**Substitution energy, distance to the site's neighbours and density of states near the Fermi level of vanadium-doped crystals**

The table below lists the substitution energy, distance to the site's neighbours and density of states near the Fermi level of 6 vanadium-doped crystals, calculated with LDA in the unnamed plane-wave code.

```
crystal	crystal structure	defect	substitution energy (eV)	mean distance to neighbours (Å)	DOS within 0.4 eV of the Fermi level (states/eV per atom)
Hf3TaNb2N6	P3m1	V-doped, cell of 48 atoms	1.518	2.1533	0.307
TiTaNbC3	P3m1	V-doped, cell of 24 atoms	0.659	2.1382	0.349
Ti	P6/mmm	V-doped, cell of 36 atoms	0.350	2.7669	1.113
WMo2C3	P-6m2	V-doped, cell of 24 atoms	0.128	2.1491	0.256
Nb3Sb	P4_2/mmc	V-doped, −2.4% biaxial strain in the (001) plane, cell of 32 atoms	0.159	2.9755	0.570
FeCoO4	–	V-doped, sheet, cell of 36 atoms	-3.552	1.8837	0.661
```

For the crystals considered here, the density of states near the Fermi level and the substitution energy vary largely independently of each other. The crystals V-doped Ti and V-doped WMo2C3 mark the two ends of the range in density of states near the Fermi level, with 1.113 states/eV per atom and 0.256 states/eV per atom, respectively. A comparison of group means shows that the 3 crystals that contain niobium average 0.409 states/eV per atom in density of states near the Fermi level, and the others 0.677 states/eV per atom.